### Calculated densities of states near the Fermi level, crystals that contain magnesium

For 6 crystals that contain magnesium I ran PBE calculations in CP2K 2026.2. The table gives the resulting densities of states near the Fermi level. Before computing the values, I relaxed the structures with r2SCAN. The mean atomic mass column comes straight from the formula.

| crystal | mean atomic mass (u) | DOS within 0.2 eV of the Fermi level (states/eV per atom) |
|---|---|---|
| MgPbF6 (P4/mmm) | 43 | 0.34 |
| MgZnHg2O4 (Pmmm) | 69 | 0.16 |
| MgScGe (P6_3/mmc) | 47 | 0.47 |
| MgAl (Fd-3m) | 26 | 0.42 |
| Mg2ScPO2 (I4/mmm) | 26 | 0.02 |
| MgPt (P2_13) | 110 | 0.40 |

Of all entries, MgScGe has the highest density of states near the Fermi level (0.47 states/eV per atom) and Mg2ScPO2 the lowest (0.02 states/eV per atom). There is no obvious link between the density of states near the Fermi level and the mean atomic mass in these data.